The electron affinity, band gap and ionisation energy of films that contain hafnium

The table below lists the electron affinity, band gap and ionisation energy of 11 films that contain hafnium. All values were calculated with PBEsol in Quantum ESPRESSO.

```
crystal         crystal structure                    film  electron affinity (eV)  band gap (eV)  ionisation energy (eV)
HfNiSi(110)          half-Heusler                   4.0 Å                   3.774          0.220                   3.994
BaHfTe3(100)                 Pnma                  12.0 Å                   4.479          0.607                   5.086
HfSiO4(110)                 F-43m                  11.7 Å                   4.557          0.942                   5.500
HfSiC2(11-20)                P3m1                   6.6 Å                   2.780          1.101                   3.881
Hf3TiO8(001)                 Immm                  10.1 Å                   5.315          1.560                   6.875
Hf3Ti2O10(100)                  –  9 Å, Ti at the surface                   4.331          1.562                   5.894
HfTiO4(001)                  P2_1                   5.0 Å                   2.018          2.618                   4.636
Hf3SnO8(001)                 Immm                   6.8 Å                   4.376          3.234                   7.611
ZrHfO4(001)                  P2/c                   7.9 Å                   2.505          3.479                   5.984
HfO2(001)                I4_1/amd                  13.1 Å                   2.310          3.619                   5.929
HfGeO4(001)                I4_1/a                  10.4 Å                   3.805          3.784                   7.588
```

The two ends of the band gap column are HfGeO4(001), whose value of 3.784 eV is the largest, and HfNiSi(110), whose value of 0.220 eV is the smallest. In this table, a larger band gap mostly goes along with a higher ionisation energy. One exception is HfSiC2(11-20) compared with BaHfTe3(100): its band gap is larger, 1.101 eV against 0.607 eV, but its ionisation energy of 3.881 eV is lower than the 5.086 eV of BaHfTe3(100). The 8 crystals that contain oxygen have a mean band gap of 2.600 eV, against 0.643 eV for the rest.